# Crystals of space group R3m compared by band gaps

We ran HSE06@PBE calculations in GPAW 26.7.0 for 6 crystals of space group R3m, and the table gives their band gaps. Structural relaxation was done beforehand, with r2SCAN. The column for mean atomic mass is taken from the formula, not from the calculations.

```
crystal,band gap (eV),mean atomic mass (u)
AgNO3,3.498,34
KNbO3,4.140,36
KGeAsO,1.350,51
MgZnTe2,2.134,86
MgCdTe2,2.023,98
MgHgTe2,0.946,120
```

No crystal here exceeds the band gap of KNbO3, which is 4.140 eV, and none falls below that of MgHgTe2, which is 0.946 eV. Crystals with a larger band gap mostly have a lower mean atomic mass. KNbO3 and AgNO3 go against this. The band gap is 4.140 eV for KNbO3 and 3.498 eV for AgNO3, while the mean atomic mass is 36 u for KNbO3 and 34 u for AgNO3, so KNbO3 has the higher mean atomic mass despite its larger band gap. A mean band gap of 1.701 eV holds for the 3 crystals that contain tellurium, compared with 2.996 eV for the others. Replacing one element by its heavier group neighbours, as in MgZnTe2 2.134 eV, MgCdTe2 2.023 eV, MgHgTe2 0.946 eV, decreases the band gap each time.